## The distance to the site's neighbours, change in volume per atom and maximum gap near the Fermi level of point defects in crystals that contain silicon from calculation

We calculated the distance to the site's neighbours, change in volume per atom and maximum gap near the Fermi level of 12 point defects in crystals that contain silicon with r2SCAN, using VASP, and collected the results in the table below.

```
crystal,crystal structure,defect,mean distance to neighbours (Å),change in volume (%),max. gap near the Fermi level (eV)
Si2SnN4,Cc,"C-doped, cell of 28 atoms",1.843,1.09,1.564
TiSiO4,F-43m,"Nb-doped, cell of 24 atoms",1.884,2.42,4.329
Si3Ge2SnN8,C2,"Ga-doped, cell of 28 atoms",1.914,2.28,2.045
Si3Ge3N8,R3,"In-doped, cell of 28 atoms",2.064,3.60,2.752
SiC,P6_3mc,3.12% In,2.118,1.57,1.552
Hf2SiGeO8,I-4,"In-doped, cell of 24 atoms",2.271,1.88,4.664
Si9Ge,R3m,"P-doped, cell of 30 atoms",2.371,-0.66,0.745
Si13Ge3,Cm,"P-doped, cell of 32 atoms",2.375,-0.56,0.516
Si3Sn,R3m,"Ga-doped, cell of 28 atoms",2.391,-1.93,0.206
Si2GeSn,R3m,"P-doped, cell of 28 atoms",2.521,-0.35,0.343
SiGe,Cm,"In-doped, cell of 30 atoms",2.567,1.89,0.548
Si4Sn,C2/m,16.7% Bi,2.692,0.46,0.410
```

The largest change in volume per atom in the table was found for In-doped Si3Ge3N8, at 3.60 %, and the smallest for Ga-doped Si3Sn, at -1.93 %. In general, a larger maximum gap near the Fermi level went together with a larger change in volume per atom, although not in every case. The tendency did not hold for C-doped Si2SnN4 compared with In-doped SiGe: with a larger maximum gap near the Fermi level (1.564 eV against 0.548 eV), C-doped Si2SnN4 had a smaller change in volume per atom, 1.09 % against 1.89 %. P-doped Si9Ge and Si4Sn with 16.7% Bi also departed from the trend. Although the maximum gap near the Fermi level of P-doped Si9Ge (0.745 eV) was larger than that of Si4Sn with 16.7% Bi (0.410 eV), the change in volume per atom of P-doped Si9Ge was smaller, at -0.66 % compared with 0.46 %. A mean change in volume per atom of 2.32 % was found for the 3 crystals that contain nitrogen, and one of 0.52 % for the rest.